The following table collects the calculated defect formation energy, maximum shift of a host atom and gap between filled and empty levels of 8 point defects in crystals that contain oxygen. The calculations were carried out in VASP 6.6.1 at the PBE level.

```
crystal     crystal structure                                               defect  defect formation energy (eV)  max. shift of a host atom (Å)  gap between filled and empty levels (eV)
Mg2ZnO3                 P-3m1           O vacancy (next to 6 Mg), cell of 23 atoms                         6.606                            0.0                                       0.9
MgZn3O4                 Pm-3m  O vacancy (next to 2 Mg and 4 Zn), cell of 31 atoms                         4.532                            0.1                                       1.3
LaTaO4                 P2_1/c            O vacancy (site 1 of 4), cell of 23 atoms                         6.058                            0.1                                       0.5
SrHfO3       cubic perovskite                         Sr vacancy, cell of 39 atoms                         7.681                            0.1                                       0.0
MnSnO3                    R-3                  Mn-on-Sn antisite, cell of 40 atoms                        −0.267                            0.2                                       0.3
Ga3InO6                    Cm            O vacancy (site 4 of 6), cell of 29 atoms                         4.070                            0.2                                       0.8
AlGa2InO6                  R3                  Al-on-In antisite, cell of 40 atoms                        −3.440                            0.3                                       2.4
ZrTi2Pb3O9               Pmm2           Pb vacancy (site 1 of 2), cell of 29 atoms                         3.994                            0.7                                       0.9
```

A higher defect formation energy goes, as a rule, with a smaller maximum shift of a host atom. A counterexample is provided by the Sr vacancy in SrHfO3 and the O vacancy in Mg2ZnO3. The defect formation energy is 7.681 eV for the Sr vacancy in SrHfO3 and 6.606 eV for the O vacancy in Mg2ZnO3, so that of the Sr vacancy in SrHfO3 is higher. The maximum shift of a host atom is 0.1 Å for the Sr vacancy in SrHfO3 and 0.0 Å for the O vacancy in Mg2ZnO3, so that of the Sr vacancy in SrHfO3 is larger.

All defects considered are neutral. Their energies are given for exchange of atoms with the pure elements.